# A table of gap between filled and empty levels and substitution energy for carbon-doped crystals

In this example we look at 9 carbon-doped crystals. For each of them the table gives the gap between filled and empty levels and substitution energy, all calculated with r2SCAN using the unnamed plane-wave code.

| crystal | crystal structure | defect | gap between filled and empty levels (eV) | substitution energy (eV) |
|---|---|---|---|---|
| Sc3Ga2InN6 | Cm | C-doped, cell of 24 atoms | 0.00 | 3.979 |
| ZnS | wurtzite | C-doped, cell of 48 atoms | 0.73 | 6.787 |
| SiGe | R-3m | C-doped, cell of 28 atoms | 0.71 | 1.516 |
| Cu2ZnSnS4 | I-4 | C-doped, cell of 32 atoms | 0.00 | 4.261 |
| OsAs2 | Pnnm | C-doped, cell of 24 atoms | 0.00 | 4.022 |
| ZnTe | zinc blende | C-doped, cell of 32 atoms | 1.56 | 5.788 |
| AlIn5N6 | P3m1 | C-doped, cell of 36 atoms | 0.00 | 3.164 |
| Ga5InN6 | P3m1 | C-doped, cell of 36 atoms | 0.00 | 3.499 |
| PbO2 | P4_2/mnm | C-doped, cell of 24 atoms | 0.00 | 6.846 |

Reading down the column, we find that the substitution energy is highest for C-doped PbO2, at 6.846 eV, and lowest for C-doped SiGe, at 1.516 eV. It is worth checking whether the gap between filled and empty levels and the substitution energy are related, but in this table there is no clear connection between them.

We treat every defect as neutral, and the energies assume that atoms are exchanged with the pure elements.